**Table of crystals that contain calcium with their effective hole mass and band gap**

For 6 crystals that contain calcium, the table gives effective hole mass and band gap. Everything in it was computed with PBE in VASP. The values for mean atomic mass follow from the formula alone and weren't calculated.

<table>
<tr><th>crystal</th><th>structure</th><th>hole mass (mₑ)</th><th>mean atomic mass (u)</th><th>band gap (eV)</th></tr>
<tr><td>CaLi3MnP3</td><td>R-3</td><td>1.346</td><td>26</td><td>0.48</td></tr>
<tr><td>CaZnTe2</td><td>R-3m</td><td>0.368</td><td>90</td><td>0.36</td></tr>
<tr><td>CaWPb2O6</td><td>I4/m</td><td>0.836</td><td>73</td><td>2.12</td></tr>
<tr><td>Na4CaTe2Cl2</td><td>I4/mmm</td><td>0.625</td><td>51</td><td>1.11</td></tr>
<tr><td>BaCaH4</td><td>Pmn2_1</td><td>1.422</td><td>30</td><td>2.50</td></tr>
<tr><td>CaAl4PbS8</td><td>P422</td><td>1.348</td><td>44</td><td>3.18</td></tr>
</table>

The largest band gap here belongs to CaAl4PbS8, at 3.18 eV. The smallest band gap belongs to CaZnTe2, at 0.36 eV. As a rule, a larger effective hole mass goes along with a larger band gap in this table, though it doesn't hold for every pair. CaLi3MnP3 doesn't fit that tendency. Its effective hole mass is larger than that of CaWPb2O6 (1.346 mₑ against 0.836 mₑ), yet its band gap is smaller (0.48 eV against 2.12 eV).